Here are 8 films with (110) faces, and for each one we've got the work function and density of states near the Fermi level, computed with LDA using GPAW 26.7.0. The geometries come from an earlier relaxation with PBEsol.

```
crystal,crystal structure,film,work function (eV),DOS within 0.2 eV of the Fermi level (states/eV per atom)
Ti2C(110),Fd-3m,4.3 Å,4.04,0.61
Sc2ZnPb(110),P4/mmm,9.8 Å,4.16,1.11
ScTaAlGa(110),–,"7 Å, Al at the surface",4.26,0.97
NbC(110),zinc blende,8.5 Å,4.28,0.44
In2PbTe3(110),–,"13 Å, Pb at the surface",4.30,0.34
TaAl(110),–,"12 Å, Al at the surface",4.38,0.55
HfRu(110),CsCl type,11.3 Å,4.60,0.60
In2HgTe3(110),–,"13 Å, Hg at the surface",4.82,0.31
```

Density of states near the Fermi level and work function mostly pull in opposite directions in this table. One exception is HfRu(110) against NbC(110): HfRu(110) has the higher density of states near the Fermi level (0.60 states/eV per atom versus 0.44 states/eV per atom), but its work function is larger, 4.60 eV versus 4.28 eV. In2HgTe3(110) has the largest work function here, 4.82 eV. At the other end is Ti2C(110), with 4.04 eV.